## Exercise: minimum direct gaps across crystals that contain lead

The table below lists the calculated minimum direct gaps of 8 crystals that contain lead, obtained with LDA (VWN) in FLEUR. Before these calculations, all structures were relaxed with a different method, PBEsol. The mean atomic mass is not a calculated result: it follows directly from the formula.

| crystal | minimum direct gap (eV) | mean atomic mass (u) |
|---|---|---|
| MgPb2SeS2 (P-3m1) | 0.7 | 97 |
| ZrTiPb2O6 (Fm-3m) | 2.4 | 65 |
| CaPbSb4O12 (P-31m) | 2.8 | 51 |
| CaWPb2O6 (Fm-3m) | 2.3 | 73 |
| TiSnPb2O6 (P4mm) | 2.1 | 68 |
| CdPbSb4O12 (P-31m) | 2.2 | 55 |
| Pb7Se3S4 (R-3m) | 0.2 | 130 |
| PbZrO3 (cubic perovskite) | 2.4 | 69 |

Mean atomic mass and minimum direct gap tend to move in opposite directions here, a higher mean atomic mass mostly coming with a smaller minimum direct gap. Against the tendency, PbZrO3 combines a higher mean atomic mass than CdPbSb4O12 (69 u against 55 u) with a minimum direct gap that is larger (2.4 eV against 2.2 eV). The minimum direct gap ranges from 0.2 eV for Pb7Se3S4 up to 2.8 eV for CaPbSb4O12.